**Densities of states near the Fermi level of crystals that contain phosphorus**

The entries in the table are the densities of states near the Fermi level of 6 crystals that contain phosphorus, computed with r2SCAN-L in VASP. The crystal structures used here had been relaxed beforehand with r2SCAN. Unlike the other columns, the mean atomic mass needs no calculation. It is fixed by the formula alone.

```
crystal           DOS within 0.2 eV of the Fermi level (states/eV per atom)  mean atomic mass (u)
Ti4Sb2AsP (P2/m)                                                      0.689                    68
WP2 (C2/m)                                                            0.310                    82
Sc4Sb2AsP (P2/m)                                                      0.171                    66
Lu4Sb2AsP (P2/m)                                                      0.124                   131
Y4Sb2AsP (P2/m)                                                       0.119                    88
Hg2Ge2Sb3P (C2)                                                       0.029                   118
```

Crystals with a higher mean atomic mass tend to have a lower density of states near the Fermi level, although the trend is not without exceptions. The trend does not hold for Ti4Sb2AsP and Sc4Sb2AsP. With 68 u, Ti4Sb2AsP has the higher mean atomic mass (against 66 u for Sc4Sb2AsP), but its density of states near the Fermi level is higher: 0.689 states/eV per atom against 0.171 states/eV per atom. Of the crystals listed, Ti4Sb2AsP has the highest density of states near the Fermi level, 0.689 states/eV per atom, and Hg2Ge2Sb3P the lowest, 0.029 states/eV per atom.